# Table: surface energy, ionisation energy and minimum direct gap, films with (10-10) faces that contain oxygen

Below are 8 films with (10-10) faces that contain oxygen with their surface energy, ionisation energy and minimum direct gap. All values were calculated in the unnamed plane-wave code at the PBE level.

| crystal | crystal structure | film | surface energy (J/m²) | ionisation energy (eV) | minimum direct gap (eV) |
|---|---|---|---|---|---|
| LaCuO2(10-10) | R-3m | 6.7 Å | 1.107 | 4.1 | 0.21 |
| MgCdO2(10-10) | R-3m | 5.4 Å | 1.340 | 4.3 | 0.49 |
| SiO2(10-10) | P3_121 | 11.6 Å | 2.360 | 7.4 | 2.39 |
| ZnO(10-10) | wurtzite | 14.2 Å | 0.845 | 5.8 | 0.85 |
| V2Tl4O7(10-10) | P-3m1 | 10.5 Å | 0.164 | 5.8 | 2.77 |
| GaCuO2(10-10) | P6_3/mmc | 13.1 Å | 0.647 | 5.1 | 0.98 |
| AlInCu2O4(10-10) | P-3m1 | 13.5 Å | 0.323 | 4.9 | 0.71 |
| MgZn3Cd2O6(10-10) | P31m | 15.3 Å | 0.709 | 5.7 | 0.97 |

On the whole, crystals with a higher ionisation energy also have a larger minimum direct gap, though not without exception. Compare ZnO(10-10) with GaCuO2(10-10): ZnO(10-10) has the higher ionisation energy (5.8 eV against 5.1 eV) but the smaller minimum direct gap (0.85 eV against 0.98 eV). Range of minimum direct gap: from 0.21 eV for LaCuO2(10-10) up to 2.77 eV for V2Tl4O7(10-10).